### Calculated outward shift of the neighbours, maximum shift of a host atom and defect formation energy of point defects in crystals that contain iridium

The following table gives calculated values of outward shift of the neighbours, maximum shift of a host atom and defect formation energy for 14 point defects in crystals that contain iridium. All values were obtained with SevenNet-0 in SevenNet 0.13.0.

| crystal | crystal structure | defect | mean outward shift of neighbours (Å) | max. shift of a host atom (Å) | defect formation energy (eV) |
|---|---|---|---|---|---|
| Sr3Ir2O7 | Ccce | O vacancy (site 1 of 3), cell of 47 atoms | -0.20 | 0.678 | 3.57 |
| IrRu3O8 | C2/m | Ru vacancy (site 2 of 2), cell of 23 atoms | 0.22 | 0.269 | 3.33 |
| IrMo | R-3m | Ir vacancy, cell of 31 atoms | -0.04 | 0.102 | 3.10 |
| TiIrO4 | Cmmm | O vacancy (next to 1 Ir and 2 Ti), cell of 23 atoms | 0.05 | 0.567 | 3.08 |
| PtIrMo6 | Pm-3 | Ir vacancy, cell of 31 atoms | -0.05 | 0.059 | 2.86 |
| HfIrRu2O8 | Pmmm | O vacancy (next to 3 Ru), cell of 23 atoms | 0.19 | 0.261 | 2.73 |
| IrO2 | P4_2/mnm | Ir vacancy, cell of 23 atoms | 0.13 | 0.185 | 2.66 |
| TaCo2Ir | P4/mmm | Co-on-Ta antisite, cell of 32 atoms | -0.08 | 0.084 | 1.93 |
| Pd2PtIrSi4 | Pm | Ir vacancy, cell of 31 atoms | -0.05 | 0.277 | 1.88 |
| Cu2Ir | CdI2 type | Ir vacancy, −1.5% biaxial strain in the (0001) plane, cell of 26 atoms | -0.04 | 0.046 | 1.39 |
| Ga3Co2Ir | P4/mmm | Ir vacancy, cell of 23 atoms | -0.05 | 0.091 | 0.49 |
| PdIr2 | I4/mmm | Ir-on-Pd antisite, cell of 27 atoms | -0.03 | 0.043 | 0.23 |
| NiIr2Si6 | I4/mmm | Ni-on-Si antisite (next to 2 Ir, 2 Ni and 6 Si), cell of 36 atoms | -0.05 | 0.446 | -0.68 |
| Hf2IrRe | Heusler | Ir-on-Re antisite, cell of 32 atoms | 0.03 | 0.043 | -1.13 |

The outward shift of the neighbours ranges from -0.20 Å for the O vacancy in Sr3Ir2O7 to 0.22 Å for the Ru vacancy in IrRu3O8. Within this set of crystals, the defect formation energy does not appear to depend on the outward shift of the neighbours in any systematic way. A mean outward shift of the neighbours of 0.08 Å is found for the 5 crystals that contain oxygen, as against -0.04 Å for the rest of the table.

The defects considered are neutral, and their energies refer to atoms exchanged with the pure elements.